Calculated values of defect formation energy and maximum shift of a host atom for silicon interstitials

This table holds calculated values, not measured ones: the defect formation energy and maximum shift of a host atom of 13 silicon interstitials, obtained with MACE-MPA-0 in MACE.

| crystal | crystal structure | defect | defect formation energy (eV) | max. shift of a host atom (Å) |
|---|---|---|---|---|
| ScInSi2O7 | C2 | Si interstitial, cell of 34 atoms | 3.30 | 0.68 |
| SrAg2Si2 | I4/mmm | Si interstitial, cell of 26 atoms | 2.40 | 2.23 |
| Si | Ia-3 | Si interstitial, cell of 33 atoms | 1.98 | 0.69 |
| WSiC2 | P6_3mc | Si interstitial, cell of 33 atoms | 1.77 | 1.88 |
| ZrSi | Pnma | Si interstitial, cell of 33 atoms | 3.50 | 0.30 |
| Si4Ge | R3m | Si interstitial, cell of 31 atoms | 2.83 | 0.07 |
| SnGeSiC | P3m1 | Si interstitial, cell of 33 atoms | 3.05 | 1.44 |
| Si2GeO6 | C2 | Si interstitial, cell of 37 atoms | 1.60 | 1.75 |
| CoSi2 | fluorite | Si interstitial, cell of 49 atoms | 3.55 | 1.99 |
| Si2Ge | I-4m2 | Si interstitial, cell of 31 atoms | 2.68 | 0.07 |
| Si9Ge3N16 | P1 | Si interstitial, cell of 29 atoms | 3.86 | 0.14 |
| Ni7IrSi6Ge2 | Pm | Si interstitial, cell of 33 atoms | 2.54 | 1.89 |
| Si11Ge | Cm | Si interstitial, cell of 37 atoms | 2.49 | 0.05 |

The highest defect formation energy in the table belongs to the Si interstitial in Si9Ge3N16, at 3.86 eV, and the lowest to the Si interstitial in Si2GeO6, at 1.60 eV. Knowing the maximum shift of a host atom of a crystal in this table tells me little about its defect formation energy. Each defect is neutral, and its energy is taken relative to the pure elements with which atoms are exchanged.